Below are the calculated minimum optical phonon frequency and band gap of 10 crystals of space group R3m that contain sulfur. All values come from rev-vdW-DF2 calculations in VASP.

| crystal | min. optical phonon at Γ (cm⁻¹) | band gap (eV) |
|---|---|---|
| MgPbS2 | 28.47 | 1.19 |
| Ga2SeS | 62.95 | 1.04 |
| ZnSnSeS | 32.71 | 0.84 |
| CdPbSeS | 59.75 | 0.71 |
| WTeS | 150.64 | 0.60 |
| GeS | 113.36 | 0.45 |
| MoTeS | 159.33 | 0.45 |
| BiSbS3 | 47.49 | 0.41 |
| PdPtS2 | 123.46 | 0.00 |
| TaS2 | 226.02 | 0.00 |

In general, the minimum optical phonon frequency is lower where the band gap is larger. WTeS does not follow this tendency: its band gap is larger than that of BiSbS3 (0.60 eV compared with 0.41 eV), yet its minimum optical phonon frequency is higher (150.64 cm⁻¹ compared with 47.49 cm⁻¹). The mean band gap is 0.86 eV for the 3 crystals that contain selenium and 0.44 eV for all others.